## Distance to the site's neighbours and change in volume per atom across point defects in crystals that contain oxygen

What follows are the calculated distance to the site's neighbours and change in volume per atom of 10 point defects in crystals that contain oxygen. The method was PET-OMat-S, and the program was UPET.

```
crystal,crystal structure,defect,mean distance to neighbours (Å),change in volume (%)
W3MoO12,Cm,8.33% N,1.8639,0.67
BaNiO2,Cmcm,"Fe-doped, cell of 32 atoms",1.8971,0.48
YAlO3,Pnma,"Ge-doped, cell of 40 atoms",1.9284,0.74
MnRh2O4,spinel,"Fe-doped, cell of 28 atoms",2.0826,-0.46
BaTiO3,cubic perovskite,"Zr-doped, cell of 40 atoms",2.0998,1.97
Li6Hf2O7,C2/c,"Y-doped, cell of 30 atoms",2.2479,2.79
Ba2ZrHfO6,P4/mmm,8.33% F,2.2835,1.10
MgZnO2,P3m1,25% La,2.3445,8.44
Mg3In2SiO8,Cm,"Br-doped, cell of 28 atoms",2.4340,11.65
NaNO3,R-3c,16.7% Cl,2.6570,28.43
```

NaNO3 with 16.7% Cl has the largest distance to the site's neighbours in the table. The smallest belongs to W3MoO12 with 8.33% N. There is a clear tendency here. The distance to the site's neighbours is usually larger when the change in volume per atom is larger. The tendency does not hold for W3MoO12 with 8.33% N and Fe-doped MnRh2O4. Of the two, W3MoO12 with 8.33% N has the larger change in volume per atom, at 0.67 % compared with -0.46 %. But its distance to the site's neighbours of 1.8639 Å is smaller than the 2.0826 Å of Fe-doped MnRh2O4.